Calculated substitution energy, distance to the site's neighbours and change in volume per atom of indium-doped crystals

Calculations with PBEsol in VASP 6.6.1 gave the substitution energy, distance to the site's neighbours and change in volume per atom shown here for 15 indium-doped crystals.

| crystal | crystal structure | defect | substitution energy (eV) | mean distance to neighbours (Å) | change in volume (%) |
|---|---|---|---|---|---|
| Ta3Al5 | P4/mmm | In-doped, cell of 32 atoms | 0.800 | 2.899 | 1.14 |
| Al2Cu | P2/m | In-doped, cell of 36 atoms | 0.936 | 2.790 | 1.65 |
| PdIr2 | I4/mmm | In-doped, −0.8% biaxial strain in the (001) plane, cell of 27 atoms | -0.080 | 2.733 | 0.88 |
| Al2Pt | antifluorite | In-doped, cell of 24 atoms | 0.909 | 2.652 | 1.73 |
| Ga3AgAs2Se2 | P-4m2 | In-doped, cell of 32 atoms | 0.241 | 2.599 | 1.41 |
| GaCuSe2 | I-42d | In-doped, cell of 32 atoms | 0.285 | 2.587 | 1.45 |
| SiGe2Sn | R3m | In-doped, cell of 28 atoms | 0.344 | 2.575 | -0.35 |
| Al2AsP | P3m1 | In-doped, cell of 36 atoms | 0.737 | 2.561 | 1.12 |
| La2CuAgSi2 | P-6m2 | In-doped, cell of 24 atoms | -0.171 | 2.532 | 1.22 |
| ZrNbO4 | P-4m2 | In-doped, −2.4% biaxial strain in the (001) plane, cell of 24 atoms | 0.924 | 2.287 | 2.49 |
| WSnO4 | P2_13 | In-doped, cell of 24 atoms | 1.026 | 2.224 | -1.13 |
| TaSiC2 | P3m1 | In-doped, cell of 48 atoms | 1.065 | 2.213 | 0.54 |
| SiPbC2 | P-4m2 | In-doped, cell of 32 atoms | -0.589 | 2.204 | -0.64 |
| GeSnO4 | Cmmm | In-doped, cell of 24 atoms | 2.219 | 2.114 | 1.49 |
| CoRh2O4 | spinel | In-doped, cell of 28 atoms | -0.629 | 2.093 | 3.24 |

Of all entries, In-doped GeSnO4 has the highest substitution energy, 2.219 eV, and In-doped CoRh2O4 the lowest substitution energy, -0.629 eV. In this set, the distance to the site's neighbours shows no clear dependence on the substitution energy.

Neutral defects only. The reference for exchanged atoms is the pure elements.